### Table of distance to the site's neighbours and change in volume per atom for point defects in crystals that contain magnesium

Calculations with PET-OMat-S in UPET 0.3.1 gave the distance to the site's neighbours and change in volume per atom of the 11 point defects in crystals that contain magnesium shown below.

| crystal | crystal structure | defect | mean distance to neighbours (Å) | change in volume (%) |
|---|---|---|---|---|
| Mg3ZnCd2Se6 | Cm | 16.7% P | 2.57 | −1.001 |
| MgAl2C2 | P-3m1 | 25% P | 2.42 | 14.868 |
| MgO | wurtzite | 4.17% N | 2.04 | 0.471 |
| Mg2Zn3Cd3O8 | P3m1 | 25% Au | 2.38 | 1.778 |
| MgZnTe2 | P3m1 | 11.1% In, −0.8% biaxial strain in the (0001) plane | 2.85 | 0.984 |
| Mg2Ge | antifluorite | Ag-doped, cell of 48 atoms | 2.85 | −0.067 |
| MgF2 | P4_2/mnm | Al-doped, cell of 24 atoms | 1.91 | 0.212 |
| Mg4Pd3 | R-3 | Ag-doped, cell of 28 atoms | 3.02 | 1.057 |
| MgHgTeSe | R3m | 14.3% Tl | 2.88 | 1.059 |
| MgS | wurtzite | 4.17% As | 2.52 | 0.913 |
| Mg2TeS | Cm | 12.5% Bi | 2.81 | 0.573 |

Knowing the distance to the site's neighbours of a crystal in this table says little about its change in volume per atom. The 3 crystals that contain tellurium have a mean distance to the site's neighbours of 2.85 Å, against 2.46 Å for the others. MgAl2C2 with 25% P and Mg2Zn3Cd3O8 with 25% Au are close in distance to the site's neighbours, at 2.42 Å and 2.38 Å, yet well apart in change in volume per atom, at 14.868 % and 1.778 %.